The table lists the minimum optical phonon frequency and maximum zone-centre phonon frequency without LO shift of 7 crystals of four elements, calculated with PET-OMAD-S in UPET.

```
crystal,min. optical phonon at Γ (cm⁻¹),"max. phonon at Γ, no LO shift (cm⁻¹)"
YAlInP3 (I4mm),-105,319.0
AlSbPN (P3m1),-26,582.9
SnPb4Te2Se3 (Cm),27,145.7
AlIn2SbP2 (Imm2),54,374.0
Hf2NbMoN4 (P-6m2),83,618.2
HfWSiC (R3m),114,654.9
NbVCO (R3m),212,740.4
```

A higher minimum optical phonon frequency tended to go with a higher maximum zone-centre phonon frequency without LO shift. A counterexample was SnPb4Te2Se3 compared with YAlInP3. Its minimum optical phonon frequency of 27 cm⁻¹ exceeded the −105 cm⁻¹ of YAlInP3, but its maximum zone-centre phonon frequency without LO shift of 145.7 cm⁻¹ was lower than the 319.0 cm⁻¹ of YAlInP3. The phonon frequencies were tabulated with imaginary values given as negative numbers, so a negative entry marked the structure as not stable in this form.